Results for crystals of three elements: mean nearest-neighbour distance and density

We calculated the mean nearest-neighbour distance and density of 8 crystals of three elements with PET-OMat-S+D3(BJ), using UPET, and collect the values below. The mean atomic mass is not a result of the calculations. It follows directly from the formula.

```
crystal,structure,mean nearest-neighbour distance (Å),density (g/cm³),mean atomic mass (u)
KMgP,P4/nmm,2.855,2.179,31.46
ZnCdSe2,P-4m2,2.512,5.456,83.93
Lu2ZnS4,spinel,2.449,5.862,77.65
Ga6SeS5,Cm,2.358,4.127,54.80
Co4Si3Ge,R3,2.307,7.497,49.08
CoAsS,P2_13,2.272,6.573,55.30
HfSnO4,P2_1/m,2.047,8.542,60.20
LaTaO4,P2/c,2.011,7.717,63.98
```

The mean nearest-neighbour distance and the density tend to move in opposite directions. Where the mean nearest-neighbour distance is larger, the density is mostly lower. ZnCdSe2 and Ga6SeS5 go against this tendency. ZnCdSe2 has the larger mean nearest-neighbour distance (2.512 Å against 2.358 Å), yet its density, 5.456 g/cm³, is higher than that of Ga6SeS5, 4.127 g/cm³. At the top of the mean nearest-neighbour distance range stands KMgP with 2.855 Å. At the bottom stands LaTaO4 with 2.011 Å.